# Table of density and volume per atom for crystals that contain magnesium

This table reports the density and volume per atom of 8 crystals that contain magnesium, calculated with MACE-MPA-0 using MACE. The mean atomic mass is not a calculated result but follows directly from the chemical formula.

| crystal | structure | density (g/cm³) | mean atomic mass (u) | volume per atom (Å³) |
|---|---|---|---|---|
| MgAg2SiS4 | I-42m | 3.7 | 49.5 | 22.3 |
| Mg3P2 | Pn-3m | 2.1 | 27.0 | 21.6 |
| CaMgF4 | Cmmm | 2.8 | 23.4 | 14.0 |
| MgVF5 | C2/c | 3.1 | 24.3 | 12.9 |
| Mg2TeSe | P-4m2 | 3.5 | 63.8 | 30.4 |
| Mg3Hg3Se4S2 | Cm | 5.3 | 87.9 | 27.8 |
| MgZnGeSnO6 | R3 | 5.7 | 37.7 | 11.0 |
| MgSnO2 | Ama2 | 4.6 | 43.8 | 15.8 |

In most cases, a higher mean atomic mass goes together with a larger volume per atom. This does not hold for MgZnGeSnO6 compared with CaMgF4. With a higher mean atomic mass, 37.7 u versus 23.4 u, MgZnGeSnO6 nonetheless has a smaller volume per atom, 11.0 Å³ versus 14.0 Å³.